# Computed minimum optical phonon frequency, formation energy, volume per atom and maximum zone-centre phonon frequency without LO shift of crystals that contain strontium

All 11 crystals that contain strontium in the table were calculated in SevenNet with SevenNet-l3i5, and the minimum optical phonon frequency, formation energy, volume per atom and maximum zone-centre phonon frequency without LO shift given are the resulting values.

```
crystal	structure	min. optical phonon at Γ (cm⁻¹)	formation energy (eV/atom)	volume per atom (Å³)	max. phonon at Γ, no LO shift (cm⁻¹)
BaSrCuO3	Pmmn	53.82	-2.010	16.312	534.6
Sr2SbF	P4/mmm	55.85	-2.078	29.842	147.7
Sr4NbAsO8	C2/m	-391.62	-2.470	15.246	638.8
Sr3NbInO7	I4mm	-142.33	-2.531	15.171	738.5
Sr3Nb2SnO9	P-3m1	-116.36	-2.532	13.839	717.2
Sr3Zr2PbO9	P4/mmm	-87.31	-2.666	15.094	733.1
Sr4Nb2O9	P-3m1	-173.17	-2.799	15.985	825.3
SrHf2SnO6	Amm2	-105.96	-2.935	14.417	715.1
SrHf2PbO6	I-42m	-78.15	-2.979	14.051	776.5
Sr3HfTiO7	I4mm	-182.75	-3.168	14.190	666.3
Ba2SrHf3O9	P-3m1	-45.22	-3.375	14.630	790.4
```

In this set, Sr3Nb2SnO9 has the smallest volume per atom, at 13.839 Å³, and Sr2SbF the largest volume per atom, at 29.842 Å³. There is a general tendency here: where the formation energy is higher, the volume per atom is usually larger as well. One exception is Sr3Nb2SnO9 against Ba2SrHf3O9: Sr3Nb2SnO9 has the higher formation energy (−2.532 eV/atom against −3.375 eV/atom), yet its volume per atom is smaller, at 13.839 Å³ compared with 14.630 Å³.

As is usual, the table gives imaginary phonon frequencies as negative values. Any structure with such a value is not stable in this form.